### Maximum gap near the Fermi level and substitution energy across a set of point defects in crystals that contain arsenic

Here are 7 point defects in crystals that contain arsenic with their maximum gap near the Fermi level and substitution energy. Every value comes from a PBEsol calculation in ABINIT.

```json
[
  {"crystal": "AlGaAsP", "crystal structure": "R3m", "defect": "Sn-doped, cell of 28 atoms", "max. gap near the Fermi level (eV)": 1.06, "substitution energy (eV)": 1.81},
  {"crystal": "Al4Ga2AsP5", "crystal structure": "Cm", "defect": "Pb-doped, cell of 36 atoms", "max. gap near the Fermi level (eV)": 0.93, "substitution energy (eV)": 2.46},
  {"crystal": "Ga3AsP2", "crystal structure": "P3m1", "defect": "Si-doped, cell of 24 atoms", "max. gap near the Fermi level (eV)": 1.02, "substitution energy (eV)": 1.59},
  {"crystal": "Al6As5P", "crystal structure": "Cm", "defect": "Ga-doped, cell of 36 atoms", "max. gap near the Fermi level (eV)": 1.33, "substitution energy (eV)": 0.30},
  {"crystal": "Al2Ga3As2P3", "crystal structure": "R3m", "defect": "Si-doped, cell of 30 atoms", "max. gap near the Fermi level (eV)": 1.23, "substitution energy (eV)": 1.36},
  {"crystal": "Al2AsP", "crystal structure": "P-4m2", "defect": "Sn-doped, cell of 32 atoms", "max. gap near the Fermi level (eV)": 0.58, "substitution energy (eV)": 2.66},
  {"crystal": "Ga2AsP", "crystal structure": "P-4m2", "defect": "Si-doped, cell of 32 atoms", "max. gap near the Fermi level (eV)": 0.97, "substitution energy (eV)": 1.44}
]
```

On the whole, the crystals with a larger maximum gap near the Fermi level are the ones with a lower substitution energy. The trend fails for Sn-doped AlGaAsP and Si-doped Ga2AsP. Sn-doped AlGaAsP leads in maximum gap near the Fermi level, 1.06 eV to 0.97 eV, and yet its substitution energy of 1.81 eV is higher than the 1.44 eV of Si-doped Ga2AsP. The largest maximum gap near the Fermi level belongs to Ga-doped Al6As5P, at 1.33 eV, and the smallest maximum gap near the Fermi level to Sn-doped Al2AsP, at 0.58 eV.

These are neutral defects. The energies assume that atoms are exchanged with the pure elements.